# The minimum direct gaps of crystals of space group P3m1

None of the numbers in this table were measured. They are the minimum direct gaps of 6 crystals of space group P3m1, computed with PBEsol in PySCF. The crystal structures used here had been relaxed beforehand with a different method, r2SCAN. One column is different in kind: the mean atomic mass is simply worked out from the formula of each crystal.

\begin{tabular}{lrr}
\hline
crystal & minimum direct gap (eV) & mean atomic mass (u) \\
\hline
SnPb5TeSe5 & 0.21 & 139.8 \\
Cd2SeS & 0.58 & 84.0 \\
ZnCdSeS & 0.62 & 72.2 \\
Cd4SeS3 & 0.63 & 78.1 \\
Zn4SeS3 & 1.47 & 54.6 \\
SrMg2AsP & 1.64 & 48.4 \\
\hline
\end{tabular}

The minimum direct gap ranges from 0.21 eV for SnPb5TeSe5 up to 1.64 eV for SrMg2AsP. There is a general tendency in the table for a larger minimum direct gap to go along with a lower mean atomic mass.

Compare Cd4SeS3 and ZnCdSeS: the minimum direct gap is larger for Cd4SeS3 (0.63 eV, against 0.62 eV), while the mean atomic mass is higher (78.1 u, against 72.2 u). If we separate the 3 crystals that contain cadmium from the rest, the mean minimum direct gap comes to 0.61 eV for that group and 1.11 eV for the others.